The following table covers 8 crystals of space group I-4m2 that contain nitrogen. The densities of states near the Fermi level given there were calculated in VASP 6.6.1 with r2SCAN. All structures had first been relaxed with PBE, and the calculations were made on those. The mean atomic mass is simply derived from the formula and is not a calculated result.

| crystal | DOS within 0.2 eV of the Fermi level (states/eV per atom) | mean atomic mass (u) |
|---|---|---|
| AlGa2Bi2N | 0.37 | 99.73 |
| In5Sb3N2 | 0.33 | 96.74 |
| Al2InSb2N | 0.30 | 71.05 |
| AlGa2Sb2N | 0.28 | 70.66 |
| NbMnN | 0.42 | 53.95 |
| TiMoN | 0.51 | 52.61 |
| TiMnN | 0.48 | 38.94 |
| MgCuNCl | 0.64 | 34.33 |

Crystals with a higher mean atomic mass tend, on the whole, to have a lower density of states near the Fermi level. This does not hold for AlGa2Bi2N and AlGa2Sb2N. The mean atomic mass of AlGa2Bi2N is higher, at 99.73 u against 70.66 u, but its density of states near the Fermi level is higher, at 0.37 states/eV per atom against 0.28 states/eV per atom. The highest density of states near the Fermi level belongs to MgCuNCl (0.64 states/eV per atom), and the lowest density of states near the Fermi level to AlGa2Sb2N (0.28 states/eV per atom).

It is worth keeping in mind that not all of these crystals are necessarily possible to make. Calculations like these cannot tell, and some exist only on paper.